Below are band gap and effective hole mass of 8 crystals of three elements, calculated with LDA using VASP 6.6.1. Geometries come from a prior relaxation with PBE.

| crystal | structure | band gap (eV) | hole mass (mₑ) |
|---|---|---|---|
| TlPbI3 | Cmcm | 1.97 | 0.8 |
| HfPbO3 | P4/mbm | 2.12 | 1.0 |
| ScBiO3 | R32 | 2.09 | 0.8 |
| Al3InO6 | Cm | 2.46 | 5.5 |
| Al3As2P | C222_1 | 1.38 | 0.3 |
| Zr3TiSe8 | Amm2 | 0.43 | 0.3 |
| Al2AsP | R3m | 1.30 | 0.3 |
| TiRuO3 | R3c | 0.36 | 0.7 |

The 4 crystals that contain oxygen have a mean effective hole mass of 2.0 mₑ, the others one of 0.4 mₑ. As a rule, the entries with a larger band gap are also those with a larger effective hole mass. Compare Al3As2P with TiRuO3. Al3As2P has the larger band gap, 1.38 eV against 0.36 eV, and still its effective hole mass of 0.3 mₑ is smaller than the 0.7 mₑ of TiRuO3.

Band gaps calculated with LDA are usually smaller than measured ones.